Crystals of three elements: band gap, volume per atom and density

The table holds calculated band gap, volume per atom and density. It covers 12 crystals of three elements. The calculations used LAK in VASP. Mean atomic mass comes from the chemical formula alone, not from the calculations.

| crystal | band gap (eV) | volume per atom (Å³) | density (g/cm³) | mean atomic mass (u) |
|---|---|---|---|---|
| Ni3Cu3Sn2 (R-3m) | 0.00 | 13.93 | 9.00 | 75.5 |
| Zn2SeS (P3m1) | 2.33 | 22.02 | 4.56 | 60.4 |
| SiGe3O8 (C2/m) | 3.38 | 9.03 | 5.73 | 31.2 |
| MgTiO3 (R-3) | 4.04 | 10.39 | 3.84 | 24.0 |
| Ta2NbSb (Ama2) | 0.00 | 19.13 | 12.52 | 144.1 |
| CoNiSi4 (P4/mmm) | 0.00 | 12.86 | 4.95 | 38.3 |
| Si2PbC3 (P3m1) | 1.00 | 13.14 | 6.31 | 49.9 |
| NaAsSe2 (R3m) | 0.95 | 24.07 | 4.41 | 64.0 |
| SiGe2Sn (I-42d) | 0.74 | 25.94 | 4.67 | 73.0 |
| InBN2 (P-4m2) | 1.26 | 10.30 | 6.19 | 38.4 |
| ReW3O12 (P4/mmm) | 0.00 | 13.85 | 6.97 | 58.1 |
| ZrTaC2 (P4/mmm) | 0.00 | 12.23 | 10.06 | 74.0 |

The largest volume per atom belongs to SiGe2Sn, at 25.94 Å³. The smallest volume per atom belongs to SiGe3O8, at 9.03 Å³. There is a positive tendency. Where the volume per atom is larger, the mean atomic mass is mostly higher too. An exception: Zn2SeS has a larger volume per atom than ZrTaC2 (22.02 Å³ against 12.23 Å³). Its mean atomic mass is lower all the same (60.4 u against 74.0 u). NaAsSe2 and Ni3Cu3Sn2 form a further exception. With 24.07 Å³, NaAsSe2 has a larger volume per atom than Ni3Cu3Sn2 with 13.93 Å³. But the mean atomic mass of NaAsSe2 is lower: 64.0 u for NaAsSe2, 75.5 u for Ni3Cu3Sn2. Split the table. The 3 crystals that contain oxygen average 11.09 Å³ in volume per atom. The others average 17.07 Å³.